A table of density and mean nearest-neighbour distance for crystals that contain tin

Collected here are the density and mean nearest-neighbour distance of 12 crystals that contain tin, as obtained from AM05 calculations in SIESTA. The mean atomic mass in the table is not a result of the calculations but follows from the formula.

```
crystal    structure  density (g/cm³)  mean atomic mass (u)  mean nearest-neighbour distance (Å)
TiSnS4          Imma              3.8                  49.1                               2.4661
V2GeSnH2        Pmm2              7.2                  49.2                               2.0899
Si5Ge2Sn          Cm              3.7                  50.5                               2.4022
HfGeSn2O8         Cm              6.4                  51.4                               1.9995
ZnSnN2           R3m              6.4                  53.0                               2.0486
Ba2ZrSnO6     P4/mmm              6.6                  58.1                               2.2566
Si2Sn          I-4m2              3.9                  58.3                               2.4997
SiSn            Fmmm              4.2                  73.4                               2.5311
CaGe2Sn       P4/mmm              5.7                  76.0                               3.1178
Sn4As         I4/mmm              7.3                 110.0                               3.1328
Hg2SnTeS2       Imm2              8.2                 118.6                               2.7684
CaTl2Sn       P4/mmm              8.6                 141.9                               3.3489
```

In most cases, a crystal with a higher mean atomic mass also has a larger mean nearest-neighbour distance. An exception to the tendency is found in ZnSnN2 and TiSnS4, where the mean atomic mass is higher for ZnSnN2 (53.0 u versus 49.1 u) while the mean nearest-neighbour distance of ZnSnN2 is smaller (2.0486 Å versus 2.4661 Å). CaTl2Sn has the largest mean nearest-neighbour distance in the table, 3.3489 Å, and HfGeSn2O8 the smallest mean nearest-neighbour distance, 1.9995 Å.